The basal-plane phonon-limited resistivity at 300 K and formation energy given here for 13 crystals of the CdI2 type are results of PBEsol calculations run in the unnamed code.

```
crystal  basal-plane phonon-limited resistivity at 300 K (μΩ cm)  formation energy (eV/atom)
Hf2N                                                       46.94                      −1.329
Ta2Si                                                      23.93                      −0.017
BaSi2                                                      22.74                      −0.436
SrSi2                                                      19.47                      −0.416
CaSi2                                                      18.45                      −0.410
TiW2                                                       14.10                      −0.082
Cu2Ir                                                       9.64                       0.076
Li2F                                                        6.14                      −1.870
CuPt2                                                       5.94                      −0.095
Na2F                                                        4.86                      −1.705
Al2Cu                                                       4.50                      −0.099
TaW2                                                        3.84                      −0.087
NbW2                                                        3.59                      −0.067
```

Within this table, the formation energy cannot be read from the basal-plane phonon-limited resistivity at 300 K. Hf2N has the highest basal-plane phonon-limited resistivity at 300 K in the set, 46.94 μΩ cm, while NbW2 has the lowest basal-plane phonon-limited resistivity at 300 K, 3.59 μΩ cm. In the series CaSi2 18.45 μΩ cm, SrSi2 19.47 μΩ cm, BaSi2 22.74 μΩ cm, the basal-plane phonon-limited resistivity at 300 K rises at each step down the group.